### Crystals of space group P3m1: elastic constant C12 and volume per atom

Here you will find calculated values of the elastic constant C12 and volume per atom for 12 crystals of space group P3m1. The calculations were done with MACE-MPA-0+D3(BJ) in MACE.

\begin{tabular}{lrr}
\hline
crystal & C12 (GPa) & volume per atom (Å³) \\
\hline
LaScO3 & 150 & 13.86 \\
CaZn2O3 & 91 & 13.90 \\
CeSO & 48 & 19.60 \\
Zr5SeS9 & 31 & 22.35 \\
AlGa2As3 & 56 & 22.82 \\
Mg2Zn4Te3Se3 & 40 & 26.84 \\
Ga2Tl2TeSe3 & 23 & 27.82 \\
In6SbAs5 & 41 & 29.71 \\
Bi2TeSe & 28 & 31.67 \\
Zn2SbI & 38 & 31.79 \\
CdHgTeSe & 38 & 32.33 \\
In2TeSe & 19 & 32.50 \\
\hline
\end{tabular}

Of all crystals in the table, In2TeSe has the largest volume per atom (32.50 Å³) and LaScO3 the smallest (13.86 Å³). In most cases, a crystal whose volume per atom is larger has an elastic constant C12 that is lower, although there are exceptions. Compare In6SbAs5 with Zr5SeS9. Although In6SbAs5 has the larger volume per atom (29.71 Å³, against 22.35 Å³ for Zr5SeS9), its elastic constant C12 of 41 GPa is higher than the 31 GPa of Zr5SeS9. Among the crystals, 3 contain oxygen. Their mean volume per atom is 15.79 Å³, compared with 28.65 Å³ for the others. LaScO3 and CaZn2O3 have nearly the same volume per atom (13.86 Å³ and 13.90 Å³), but clearly different values of the elastic constant C12: 150 GPa and 91 GPa.